Summary of maximum gap near the Fermi level and distance to the site's neighbours across point defects in crystals that contain phosphorus

You'll find 9 point defects in crystals that contain phosphorus listed below together with their maximum gap near the Fermi level and distance to the site's neighbours, each calculated with PBE+D3(BJ) using CP2K.

```json
[
  {"crystal": "Al2SbP", "crystal structure": "P-4m2", "defect": "Te-doped, cell of 32 atoms", "max. gap near the Fermi level (eV)": 0.5, "mean distance to neighbours (Å)": 2.7058},
  {"crystal": "AlInP2", "crystal structure": "R3m", "defect": "25% Sn", "max. gap near the Fermi level (eV)": 0.3, "mean distance to neighbours (Å)": 2.6182},
  {"crystal": "Ga2In3As2P3", "crystal structure": "Cm", "defect": "S-doped, cell of 30 atoms", "max. gap near the Fermi level (eV)": 0.2, "mean distance to neighbours (Å)": 2.5930},
  {"crystal": "GaIn3AsP3", "crystal structure": "Pmm2", "defect": "16.7% Cd", "max. gap near the Fermi level (eV)": 0.3, "mean distance to neighbours (Å)": 2.5599},
  {"crystal": "Al4AsP3", "crystal structure": "R3m", "defect": "Sb-doped, cell of 32 atoms", "max. gap near the Fermi level (eV)": 0.8, "mean distance to neighbours (Å)": 2.5573},
  {"crystal": "AlInAsP", "crystal structure": "Pmm2", "defect": "25% S, −1.5% biaxial strain in the (001) plane", "max. gap near the Fermi level (eV)": 0.5, "mean distance to neighbours (Å)": 2.5355},
  {"crystal": "Al3AsP2", "crystal structure": "C222", "defect": "25% Se", "max. gap near the Fermi level (eV)": 1.3, "mean distance to neighbours (Å)": 2.5293},
  {"crystal": "GaP", "crystal structure": "zinc blende", "defect": "6.25% Ge", "max. gap near the Fermi level (eV)": 1.1, "mean distance to neighbours (Å)": 2.4116},
  {"crystal": "AlP", "crystal structure": "zinc blende", "defect": "Ga-doped, cell of 32 atoms", "max. gap near the Fermi level (eV)": 1.7, "mean distance to neighbours (Å)": 2.3710}
]
```

Te-doped Al2SbP has the largest distance to the site's neighbours in the table, at 2.7058 Å, and Ga-doped AlP the smallest, at 2.3710 Å. The table suggests that the distance to the site's neighbours tends to be smaller in crystals whose maximum gap near the Fermi level is larger, at least as a rule. Te-doped Al2SbP goes against this: its maximum gap near the Fermi level is larger than that of S-doped Ga2In3As2P3 (0.5 eV against 0.2 eV), yet its distance to the site's neighbours is larger (2.7058 Å against 2.5930 Å).